# Crystals of space group P6_3mc that contain carbon, mean nearest-neighbour distance, density of states near the Fermi level and density

Values for mean nearest-neighbour distance, density of states near the Fermi level and density of 9 crystals of space group P6_3mc that contain carbon come from PBEsol calculations run in GPAW 26.7.0. The mean atomic mass is not a computed result, it follows from the formula.

```
crystal  mean nearest-neighbour distance (Å)  DOS within 0.2 eV of the Fermi level (states/eV per atom)  density (g/cm³)  mean atomic mass (u)
ScTaInC                                 2.40                                                       0.28            9.007                  88.2
Ge3C                                    2.13                                                       0.17            5.580                  57.5
NbC                                     2.10                                                       0.57            6.827                  52.5
RuWCN                                   2.05                                                       0.64           12.611                  77.7
TiC                                     2.02                                                       0.12            4.313                  29.9
TiRuCN                                  2.00                                                       0.46            7.201                  43.7
WC                                      1.99                                                       0.41           13.073                  97.9
CrRuCN                                  1.99                                                       0.68            8.323                  44.8
NbSiC2                                  1.95                                                       0.42            4.951                  36.3
```

- The mean atomic mass and the density tend to move together: higher mean atomic mass, higher density.
- One exception is Ge3C. Its mean atomic mass is higher than that of TiRuCN (57.5 u vs 43.7 u), but its density is lower (5.580 g/cm³ vs 7.201 g/cm³).
- Ge3C has heavier atoms than TiRuCN but is still less dense. Its atoms take up more room, 17.1 Å³ against 10.1 Å³, and with density being mean atomic mass over volume per atom, that settles it.
- The density ranges from 4.313 g/cm³ for TiC to 13.073 g/cm³ for WC.